A comparison of mean nearest-neighbour distance, density and Fermi velocity across crystals of three elements

Calculations with vdW-DF-cx, performed in Quantum ESPRESSO, provide the mean nearest-neighbour distance, density and Fermi velocity of the 8 crystals of three elements gathered in the following table. Unlike the other columns, the mean atomic mass is fixed by the formula and needs no calculation.

| crystal | structure | mean nearest-neighbour distance (Å) | mean atomic mass (u) | density (g/cm³) | mean Fermi velocity (×10⁵ m/s) |
|---|---|---|---|---|---|
| Li2InAg | F-43m | 2.8259 | 59 | 5.7 | 10.3 |
| ZrTiN2 | P4/mmm | 2.2042 | 42 | 6.4 | 7.4 |
| MgCdAg2 | Heusler | 2.8585 | 88 | 8.1 | 13.8 |
| LiCdAg2 | Heusler | 2.8087 | 84 | 8.2 | 12.1 |
| AlWN2 | P3m1 | 1.8975 | 60 | 8.9 | 2.4 |
| WMoN2 | P3m1 | 1.9838 | 77 | 11.0 | 3.7 |
| RuWN2 | P3m1 | 2.0110 | 78 | 11.6 | 3.7 |
| CdAg2Au | Heusler | 2.8335 | 131 | 12.4 | 13.6 |

Of all entries, MgCdAg2 shows the highest Fermi velocity and AlWN2 the lowest. In most cases, a crystal with a larger mean nearest-neighbour distance than another also has a higher Fermi velocity. Among the departures from this tendency is Li2InAg. Its mean nearest-neighbour distance of 2.8259 Å exceeds the 2.8087 Å of LiCdAg2, whereas its Fermi velocity (10.3 ×10⁵ m/s) is lower than the 12.1 ×10⁵ m/s found for LiCdAg2. Averaged over the 3 crystals that contain tungsten, the Fermi velocity is 3.3 ×10⁵ m/s, while the remaining crystals average 11.4 ×10⁵ m/s.